## Birefringence and effective hole mass of crystals of space group P6_3mc

The table below lists the birefringence and effective hole mass of 9 crystals of space group P6_3mc, calculated with r2SCAN in the unnamed code.

| crystal | birefringence, extraordinary less ordinary index | hole mass (mₑ) |
|---|---|---|
| ScAl2N3 | −0.014 | 2.127 |
| Al2BN3 | −0.033 | 0.828 |
| MgS | 0.005 | 0.824 |
| Al2GaN3 | 0.037 | 0.795 |
| YAlCO | −0.343 | 0.626 |
| SiC | 0.050 | 0.599 |
| CuSeCN | 0.436 | 0.581 |
| YGaCO | −0.346 | 0.472 |
| ZnS | 0.006 | 0.439 |

CuSeCN came out with the highest birefringence, 0.436, while YGaCO had the lowest birefringence, -0.346. Sorting the crystals by effective hole mass did not bring the birefringence into any clear order. The mean birefringence was 0.106 among the 4 crystals that contain nitrogen and -0.126 among the rest.